The table below lists the formation energy and volume per atom of 13 crystals of space group P2/m that contain aluminium, all calculated with r2SCAN in VASP.

| crystal | formation energy (eV/atom) | volume per atom (Å³) |
|---|---|---|
| Mg3Al5 | 0.0296 | 18.022 |
| Li3Al5 | -0.0867 | 15.999 |
| Al3Ni2Ag | -0.3557 | 13.344 |
| Al8CoNi4Ag | -0.4924 | 13.473 |
| Al8CoNi4Cu | -0.5623 | 13.023 |
| Al8CoNi4Pt | -0.6828 | 13.269 |
| Y2Sc2AlInSb6 | -0.7037 | 27.430 |
| Al8CoNi4Rh | -0.7053 | 13.130 |
| Al5Ni2Ru3 | -0.7799 | 12.702 |
| Al2RhRu | -0.9994 | 13.198 |
| Al5InN6 | -1.1271 | 9.008 |
| ScAl2InN4 | -1.1629 | 10.136 |
| Sc5AlN6 | -2.0290 | 10.966 |

Of all the crystals listed, Y2Sc2AlInSb6 has the largest volume per atom (27.430 Å³) and Al5InN6 the smallest volume per atom (9.008 Å³). Where the formation energy is higher, the volume per atom is usually larger too. The rule does not hold for every pair. Al3Ni2Ag has a higher formation energy than Y2Sc2AlInSb6 (-0.3557 eV/atom against -0.7037 eV/atom), yet a smaller volume per atom (13.344 Å³ against 27.430 Å³). The same holds for Al8CoNi4Cu compared with Al2RhRu. Although Al8CoNi4Cu has a higher formation energy (-0.5623 eV/atom versus -0.9994 eV/atom), its volume per atom of 13.023 Å³ is smaller than the value of 13.198 Å³ for Al2RhRu. A mean volume per atom of 10.037 Å³ for the 3 crystals that contain nitrogen stands against 15.359 Å³ for all the others. With formation energies of -0.7037 eV/atom and -0.7053 eV/atom, Y2Sc2AlInSb6 and Al8CoNi4Rh are almost level in formation energy, but not in volume per atom, where they reach 27.430 Å³ and 13.130 Å³.